# Crystals of space group C2: density, formation energy and volume per atom

Here we have calculated the density, formation energy and volume per atom for 8 crystals of space group C2, using MACE-MPA-0+D3(BJ) as the method and MACE as the program, and collected the results in a table. We should keep in mind that the mean atomic mass is fixed by the formula and is therefore not a calculated result.

| crystal | mean atomic mass (u) | density (g/cm³) | formation energy (eV/atom) | volume per atom (Å³) |
|---|---|---|---|---|
| LaLuSi2O7 | 43.8 | 5.4 | −3.4741 | 13.387 |
| Sc6TaNbO14 | 34.9 | 4.9 | −3.4305 | 11.757 |
| Si2SnO6 | 30.1 | 3.5 | −2.5077 | 14.081 |
| NbBr2O | 67.2 | 4.9 | −1.7848 | 22.765 |
| RbCuH2O2 | 30.5 | 3.2 | −1.0767 | 15.967 |
| AgSbP2Se6 | 76.5 | 5.0 | −0.1579 | 25.181 |
| CuSbP2Se6 | 72.1 | 4.9 | −0.1252 | 24.432 |
| AuSbP2Se6 | 85.5 | 5.5 | −0.0915 | 25.623 |

Of all the crystals listed, AuSbP2Se6 has the highest formation energy (−0.0915 eV/atom) and LaLuSi2O7 the lowest (−3.4741 eV/atom). There is a clear trend between the formation energy and the volume per atom. On the whole, the crystals with a higher formation energy also show a larger volume per atom. Not every pair follows the trend, however. Sc6TaNbO14 has a higher formation energy than LaLuSi2O7, with −3.4305 eV/atom compared with −3.4741 eV/atom, but its volume per atom of 11.757 Å³ is smaller than the 13.387 Å³ of LaLuSi2O7. Averaged over the 3 crystals that contain selenium, the formation energy is −0.1249 eV/atom. For all the other crystals, the average is −2.4548 eV/atom. If we follow one element down its group, as in CuSbP2Se6 −0.1252 eV/atom, AgSbP2Se6 −0.1579 eV/atom, AuSbP2Se6 −0.0915 eV/atom, the formation energy goes up at some steps and down at others. Keep in mind that this kind of calculation does not show whether all of these crystals can be made. Some of them are known only from theory.